Crystals that contain silicon: calculated density and maximum zone-centre phonon frequency without LO shift

The table below lists the density and maximum zone-centre phonon frequency without LO shift of 14 crystals that contain silicon, calculated with PBEsol in Quantum ESPRESSO.

| crystal | density (g/cm³) | max. phonon at Γ, no LO shift (cm⁻¹) |
|---|---|---|
| W3Si (Pm-3n) | 16.37 | 328.51 |
| HfSiC2 (P-4m2) | 7.40 | 747.59 |
| SiGe (P-3m1) | 3.93 | 479.92 |
| TiVSi (half-Heusler) | 4.04 | 323.08 |
| Mg2SiSe4 (spinel) | 4.24 | 387.29 |
| V3Si (Pm-3n) | 5.98 | 352.73 |
| SiGeO4 (I-4m2) | 4.76 | 862.14 |
| Si3SnO8 (Cmmm) | 5.16 | 894.06 |
| SiGe (zinc blende) | 3.94 | 406.54 |
| BeSiN2 (I-42d) | 3.24 | 884.61 |
| Ir2SiGe (Heusler) | 14.63 | 248.44 |
| SiO2 (Pa-3) | 4.52 | 805.95 |
| SiO2 (P6_322) | 2.09 | 1247.65 |
| Ca2Si (antifluorite) | 2.02 | 221.73 |

The density does not appear to follow the maximum zone-centre phonon frequency without LO shift in any consistent way here. The density ranges from 2.02 g/cm³ for Ca2Si to 16.37 g/cm³ for W3Si. Although the maximum zone-centre phonon frequency without LO shift of W3Si (328.51 cm⁻¹) is close to that of TiVSi (323.08 cm⁻¹), their density differs markedly: 16.37 g/cm³ against 4.04 g/cm³.